GPAW 26.7.0 was used to calculate the density of states near the Fermi level and substitution energy of 15 point defects in crystals that contain aluminium with PBEsol, and the results were entered in the table.

```
crystal     crystal structure                                                              defect  DOS within 0.4 eV of the Fermi level (states/eV per atom)  substitution energy (eV)
AlRh3                P6_3/mmc                                          Cd-doped, cell of 24 atoms                                                        1.0                     2.212
BaSrAlGa3                P3m1                                          Na-doped, cell of 24 atoms                                                        0.6                     1.435
Al5CoW2                P4/mmm                                          Ga-doped, cell of 32 atoms                                                        0.5                     0.219
TiAl2                I4_1/amd                                          Nb-doped, cell of 24 atoms                                                        0.5                     0.270
AlMoSi                 P3_212                                          Sn-doped, cell of 27 atoms                                                        0.5                     1.117
TiTaAl4                  Amm2                                          Si-doped, cell of 36 atoms                                                        0.5                    -0.024
AlNi2AuSb2                R3m                                          Sn-doped, cell of 24 atoms                                                        0.4                    -0.046
Ti4AlGeC2               P-6m2                                          Si-doped, cell of 32 atoms                                                        0.4                     0.109
Ti4AlInC2               P-6m2                                           N-doped, cell of 32 atoms                                                        0.4                    -2.176
Al4CuPt                  I422                                          Ag-doped, cell of 24 atoms                                                        0.4                     2.263
Zn2Al3                   Immm                                          In-doped, cell of 35 atoms                                                        0.4                     0.545
AlCuTe2                  R-3m                                          Zn-doped, cell of 28 atoms                                                        0.4                    -0.449
Li3MgAl4                P-4m2                                          Ag-doped, cell of 32 atoms                                                        0.3                     0.099
Li3Al2                   R-3m  Fe-doped, +1% biaxial strain in the (0001) plane, cell of 35 atoms                                                        0.3                     1.531
NbAl3                  I4/mmm                                          Ge-doped, cell of 36 atoms                                                        0.2                     0.382
```

Ag-doped Al4CuPt showed the highest substitution energy in the table (2.263 eV), while the lowest substitution energy, -2.176 eV, was found for N-doped Ti4AlInC2. The density of states near the Fermi level of a crystal here gave no useful indication of its substitution energy. Taken separately, the 4 crystals that contain titanium averaged -0.455 eV in substitution energy, while the others averaged 0.846 eV.